The table lists the density of states near the Fermi level and distance to the site's neighbours of 16 point defects in crystals that contain manganese, calculated with PBEsol in the unnamed code.

| crystal | crystal structure | defect | DOS within 0.4 eV of the Fermi level (states/eV per atom) | mean distance to neighbours (Å) |
|---|---|---|---|---|
| Ba2MnFeO6 | P4/mmm | 16.7% F | 0.3 | 2.0156 |
| MnGa4 | Im-3m | Fe-doped, cell of 30 atoms | 0.4 | 2.4312 |
| MnFePdSi | F-43m | 12.5% Pt | 0.5 | 2.5252 |
| MnPdGe | P-62m | Co-doped, cell of 27 atoms | 0.5 | 2.7563 |
| LaMnSi2 | Cmcm | Ba-doped, −1% biaxial strain in the (010) plane, cell of 32 atoms | 0.5 | 3.2161 |
| MnAl2Si | P6_3/mmc | Fe-doped, cell of 32 atoms | 0.5 | 2.5568 |
| MnAlFeAu | F-43m | Co-doped, cell of 32 atoms | 0.6 | 2.4471 |
| MnCrSb2 | Pnnm | 12.5% V | 0.6 | 2.7229 |
| MnPd | CsCl type | Pt-doped, cell of 32 atoms | 0.6 | 2.6374 |
| La2Mn3Ir3Ge4 | P2/m | 25% In | 0.7 | 2.6314 |
| CsMn2P2 | I4/mmm | Ba-doped, cell of 25 atoms | 0.7 | 3.7333 |
| NbMnC | Pnc2 | B-doped, cell of 24 atoms | 0.7 | 2.1253 |
| Mn3SnC | Pm-3m | N-doped, cell of 35 atoms | 0.8 | 1.8972 |
| MnFe3Ni12 | P4/mmm | 8.33% Co | 0.9 | 2.4834 |
| MnFeCoNi5 | P4/mmm | Zn-doped, cell of 32 atoms | 0.9 | 2.4947 |
| MnNi4Pd2Pt | P4mm | Ag-doped, cell of 32 atoms | 1.3 | 2.6500 |

Within this set, the distance to the site's neighbours does not follow the density of states near the Fermi level in any recognizable way.